Density of states near the Fermi level and work function for a set of films that contain nitrogen

Calculations with CP2K at the PBEsol level furnish the density of states near the Fermi level and work function of the 8 films that contain nitrogen collected in the following table. Before these calculations, the structures were relaxed using PBE.

```
crystal	crystal structure	film	DOS within 0.2 eV of the Fermi level (states/eV per atom)	work function (eV)
VWCN(11-20)	R3m	7.6 Å	0.61	4.375
TiN(110)	rock salt	9.0 Å	0.39	3.147
ZrHf4N5(010)	Immm	4.5 Å	0.45	2.753
NbN(10-10)	NiAs type	7.7 Å	0.47	3.716
ZrHfTi2N4(11-20)	R-3m	6.3 Å	0.54	3.141
Zr2HfN3(100)	C2/m	13.7 Å	0.34	2.525
ZrTiN2(010)	Pmmn	6.7 Å	0.38	2.710
Ti2CN(10-10)	R-3m	4.4 Å	0.76	4.286
```

There is a general tendency for the work function to be larger in those crystals whose density of states near the Fermi level is higher. The tendency does not hold for ZrHf4N5(010) and TiN(110). Although the density of states near the Fermi level of ZrHf4N5(010) is higher (0.45 states/eV per atom as against 0.39 states/eV per atom), its work function of 2.753 eV is smaller than the 3.147 eV of TiN(110). The work function is largest for VWCN(11-20), with 4.375 eV, and smallest for Zr2HfN3(100), with 2.525 eV.